Calculated defect formation energy, outward shift of the neighbours, maximum shift of a host atom and gap between filled and empty levels for point defects in crystals that contain sulfur

For 13 point defects in crystals that contain sulfur, the defect formation energy, outward shift of the neighbours, maximum shift of a host atom and gap between filled and empty levels were calculated with PBEsol using GPAW 26.7.0, and the results are given below.

| crystal | crystal structure | defect | defect formation energy (eV) | mean outward shift of neighbours (Å) | max. shift of a host atom (Å) | gap between filled and empty levels (eV) |
|---|---|---|---|---|---|---|
| Sn2SeS3 | Imm2 | S-on-Se antisite, cell of 24 atoms | -0.170 | 0.0 | 0.03 | 0.65 |
| SnBiSbS4 | – | Bi-on-Sb antisite, sheet, cell of 28 atoms | -0.325 | 0.1 | 0.12 | 0.56 |
| Zn3SeS2 | P3m1 | Zn vacancy (site 2 of 6), cell of 35 atoms | 3.624 | 0.0 | 0.12 | 0.00 |
| Cd5HgS6 | Cm | Cd vacancy (site 3 of 5), cell of 23 atoms | 3.831 | -0.1 | 0.13 | 0.00 |
| InCuSeS | Pmm2 | Cu vacancy, cell of 31 atoms | 0.569 | -0.1 | 0.15 | 0.00 |
| Sn2Pb2SeS3 | Cm | Pb vacancy (next to 5 S and 1 Se), cell of 31 atoms | 1.180 | 0.1 | 0.17 | 0.00 |
| W2MoSe2S4 | – | Se-on-W antisite (next to 4 S and 2 Se), sheet, cell of 27 atoms | 5.870 | 0.1 | 0.20 | 0.13 |
| CdPb4Te4S | R3m | Cd-on-Pb antisite (site 1 of 4), cell of 30 atoms | 0.316 | -0.2 | 0.20 | 0.46 |
| Cu6Hg3As4S12 | R3 | As vacancy (site 2 of 2), cell of 24 atoms | 1.601 | -0.1 | 0.24 | 0.00 |
| Zn2HgSeS2 | P3m1 | Zn-on-Hg antisite (next to 1 S and 3 Se), cell of 36 atoms | -1.254 | -0.2 | 0.29 | 0.15 |
| Cd2TeS | R3m | Cd vacancy (next to 1 S and 3 Te), cell of 27 atoms | 1.981 | -0.4 | 0.46 | 0.00 |
| ZnS | P6_3mc | S vacancy (site 2 of 3), cell of 35 atoms | 2.025 | -0.3 | 0.54 | 2.01 |
| LiGaS2 | Pmn2_1 | S vacancy (next to 3 Ga and 1 Li), cell of 31 atoms | 2.900 | 0.0 | 0.72 | 1.57 |

In these results, maximum shift of a host atom and gap between filled and empty levels did not appear to be related in any clear way. Defect energies were given for neutral defects, with atoms exchanged with the pure elements.